**Crystals that contain mercury: band gaps**

We look at 16 crystals that contain mercury. Their band gaps were calculated with HSE03. The code was VASP. Before these calculations, the structures had been relaxed with PBEsol. The mean atomic mass does not depend on the method. It follows from the formula.

\begin{tabular}{lrrr}
\hline
crystal & structure & band gap (eV) & mean atomic mass (u) \\
\hline
ZnCdHg2S4 & P3m1 & 1.16 & 88.4 \\
Mg2HgSeS2 & P3m1 & 1.42 & 65.4 \\
Zn2CdHgP2BrCl & Cm & 2.01 & 77.6 \\
Zn2CdHgP2Br2 & Pmm2 & 1.99 & 83.2 \\
MgHgHF3 & Cmcm & 4.22 & 47.1 \\
HgTe & wurtzite & 0.00 & 164.1 \\
CdHgTeS & R3m & 0.00 & 118.2 \\
Zn2HgTeS2 & P3m1 & 0.00 & 87.2 \\
Zn3CdHgSe5 & Imm2 & 1.35 & 90.4 \\
HgTe & zinc blende & 0.00 & 164.1 \\
Hg3As2 & Pn-3m & 0.00 & 150.3 \\
CdHgSeS & P3m1 & 0.62 & 106.0 \\
MgHgTe2 & P-4m2 & 1.22 & 120.0 \\
ZnHgS2 & P3m1 & 1.30 & 82.5 \\
Hg2O & Pn-3m & 0.00 & 139.1 \\
Cd2HgSeS2 & P3m1 & 0.77 & 94.8 \\
\hline
\end{tabular}

Group the crystals. 3 of them contain magnesium, with a mean band gap of 2.29 eV. The others give a mean of 0.71 eV. There is a tendency here. A higher mean atomic mass mostly means a smaller band gap. Compare MgHgTe2 with Zn2HgTeS2. MgHgTe2 has the higher mean atomic mass: 120.0 u against 87.2 u. Its band gap is larger, though: 1.22 eV against 0.00 eV.

These calculations do not show whether all of these crystals can be made. Some exist only on paper.